Below are 7 crystals of space group P2/m with their minimum direct gap, lattice parameter a and density, each calculated with PBE+D3 using SIESTA.

```
crystal,minimum direct gap (eV),a (Å),density (g/cm³)
Zn2GaAgO4,0.763,5.440,6.746
InAgI4,0.776,6.854,5.585
BaCaMg4P4,1.329,7.244,2.864
BaCaMg4As4,1.270,7.406,3.818
BiSbTe3,0.209,7.624,6.859
BaCaMg4Sb4,1.008,7.827,4.197
BaCaMg4Bi4,0.427,7.948,5.781
```

The density ranges from 2.864 g/cm³ for BaCaMg4P4 to 6.859 g/cm³ for BiSbTe3. As a rule, a higher density goes with a smaller minimum direct gap in this table. Zn2GaAgO4 runs against this: its density is higher than that of BaCaMg4Bi4 (6.746 g/cm³ against 5.781 g/cm³), but its minimum direct gap is larger (0.763 eV against 0.427 eV).